## Table of formation energy, minimum direct gap and effective hole mass for crystals of three elements

The formation energy, minimum direct gap and effective hole mass shown here for 8 crystals of three elements come from rev-vdW-DF2 calculations run in Quantum ESPRESSO.

```
crystal	structure	formation energy (eV/atom)	minimum direct gap (eV)	hole mass (mₑ)
Ga2InSe3	Cm	-0.52	0.3	0.116
Ba2Bi2Se5	P-3m1	-1.10	0.5	0.517
Sn3Se2S4	C2/m	-0.45	0.9	0.463
WMoSe4	Pmma	-0.62	1.1	0.977
AlSiTe	R-3m	-0.26	1.2	0.303
AlIn2Se3	P1	-0.59	0.7	0.203
WMoSe4	P-3m1	-0.62	1.3	1.025
CdSnCl4	C2/m	-1.17	3.2	1.669
```

The formation energy and the effective hole mass mostly move in opposite directions, so a higher formation energy usually means a smaller effective hole mass. Sn3Se2S4 and AlIn2Se3 go against the trend. With −0.45 eV/atom against −0.59 eV/atom, Sn3Se2S4 has the higher formation energy, yet its effective hole mass of 0.463 mₑ is larger than the 0.203 mₑ of AlIn2Se3. Among these, AlSiTe has the highest formation energy (−0.26 eV/atom) and CdSnCl4 has the lowest formation energy (−1.17 eV/atom).